Listed are 8 point defects in crystals that contain sulfur together with their distance to the site's neighbours and maximum gap near the Fermi level. The values were calculated in the unnamed code with rVV10.

```
crystal     crystal structure                      defect  mean distance to neighbours (Å)  max. gap near the Fermi level (eV)
Sb2S3                    Pnma  Se-doped, cell of 40 atoms                             2.80                                 1.1
Ge8Se7S                    Pm  As-doped, cell of 32 atoms                             2.60                                 0.7
HfS2                CdI2 type  Er-doped, cell of 27 atoms                             2.69                                 0.6
GeSnS3                 P2_1/c  Bi-doped, cell of 40 atoms                             2.76                                 0.5
MoS2                 P6_3/mmc  Br-doped, cell of 24 atoms                             2.69                                 0.5
SnS2                   P6_3mc  Hf-doped, cell of 24 atoms                             2.60                                 0.4
Zr2Sn2SeS7               P3m1                    3.57% Br                             2.85                                 0.2
WS2                  P6_3/mmc  Er-doped, cell of 24 atoms                             2.59                                 0.2
```

No consistent relation between the distance to the site's neighbours and the maximum gap near the Fermi level can be seen in these data. For As-doped Ge8Se7S and Er-doped WS2 the distance to the site's neighbours is nearly identical (2.60 Å and 2.59 Å), while the maximum gap near the Fermi level differs noticeably (0.7 eV and 0.2 eV). Of the crystals listed, 3 contain tin. Their maximum gap near the Fermi level averages 0.4 eV, while the remaining crystals average 0.6 eV.